Calculated outward shift of the neighbours, maximum shift of a host atom and gap between filled and empty levels of tin vacancies in crystals that contain sulfur

The following table reports calculated outward shift of the neighbours, maximum shift of a host atom and gap between filled and empty levels for 10 tin vacancies in crystals that contain sulfur, obtained with r2SCAN+D3(BJ) in VASP.

| crystal | crystal structure | defect | mean outward shift of neighbours (Å) | max. shift of a host atom (Å) | gap between filled and empty levels (eV) |
|---|---|---|---|---|---|
| PtSn3S8 | C2/m | Sn vacancy (site 1 of 2), cell of 23 atoms | 0.012 | 1.1 | 1.43 |
| HfSnS4 | P-3m1 | Sn vacancy, cell of 23 atoms | 0.003 | 1.0 | 1.23 |
| PtSnS4 | P-3m1 | Sn vacancy, cell of 23 atoms | −0.010 | 1.0 | 1.23 |
| SnSeS | P6_3mc | Sn vacancy, cell of 23 atoms | −0.015 | 1.1 | 0.93 |
| GeSnSe3S | P3m1 | Sn vacancy, cell of 23 atoms | −0.033 | 1.0 | 0.32 |
| SnS2 | CdI2 type | Sn vacancy, cell of 26 atoms | −0.070 | 0.1 | 0.00 |
| Sn4SeS7 | Cm | Sn vacancy (site 1 of 4), cell of 23 atoms | −0.213 | 1.2 | 0.97 |
| GeSn3Se4S4 | P-3m1 | Sn vacancy (next to 3 S and 3 Se), cell of 35 atoms | −0.215 | 2.8 | 0.51 |
| GeSnS4 | P3m1 | Sn vacancy, cell of 23 atoms | −0.245 | 1.2 | 0.28 |
| Sn4Se7S | Pm | Sn vacancy (site 1 of 4), cell of 23 atoms | −0.357 | 2.1 | 0.49 |

Among the crystals considered, the Sn vacancy in PtSn3S8 has the largest gap between filled and empty levels (1.43 eV), whereas the Sn vacancy in SnS2 has the smallest gap between filled and empty levels (0.00 eV). In general, the gap between filled and empty levels increases with the outward shift of the neighbours, so that a larger outward shift of the neighbours mostly goes along with a larger gap between filled and empty levels. This trend is not without exceptions. The Sn vacancy in SnS2 has a larger outward shift of the neighbours than the Sn vacancy in Sn4Se7S (−0.070 Å against −0.357 Å), yet its gap between filled and empty levels is smaller (0.00 eV against 0.49 eV). A further exception concerns the Sn vacancy in GeSnSe3S and the Sn vacancy in Sn4SeS7: the Sn vacancy in GeSnSe3S has the larger outward shift of the neighbours (−0.033 Å against −0.213 Å), yet its gap between filled and empty levels of 0.32 eV is smaller than the 0.97 eV found for the Sn vacancy in Sn4SeS7. The mean gap between filled and empty levels is 0.37 eV among the 3 crystals that contain germanium and 0.90 eV among the remaining ones.